## Crystals of space group Cmmm that contain oxygen compared by band gap and maximum zone-centre phonon frequency without LO shift

Below are 6 crystals of space group Cmmm that contain oxygen. The band gap and maximum zone-centre phonon frequency without LO shift shown for them are PBEsol results from VASP 6.6.1.

| crystal | band gap (eV) | max. phonon at Γ, no LO shift (cm⁻¹) |
|---|---|---|
| V2GeO | 0.00 | 602.10 |
| RuWO4 | 0.00 | 775.14 |
| IrRuO4 | 0.00 | 721.78 |
| HfGe3O8 | 1.87 | 827.29 |
| HfTi3O8 | 1.96 | 798.55 |
| HfTiO4 | 2.11 | 799.96 |

- Now split the table. 3 crystals contain hafnium. Their mean band gap is 1.98 eV. The others average 0.00 eV.
- Put the maximum zone-centre phonon frequency without LO shift next to the band gap. Where the maximum zone-centre phonon frequency without LO shift is higher, the band gap is mostly larger as well.
- HfGe3O8 and HfTi3O8 break the pattern. The maximum zone-centre phonon frequency without LO shift of HfGe3O8 is higher: 827.29 cm⁻¹ against 798.55 cm⁻¹. But its band gap is smaller: 1.87 eV against 1.96 eV.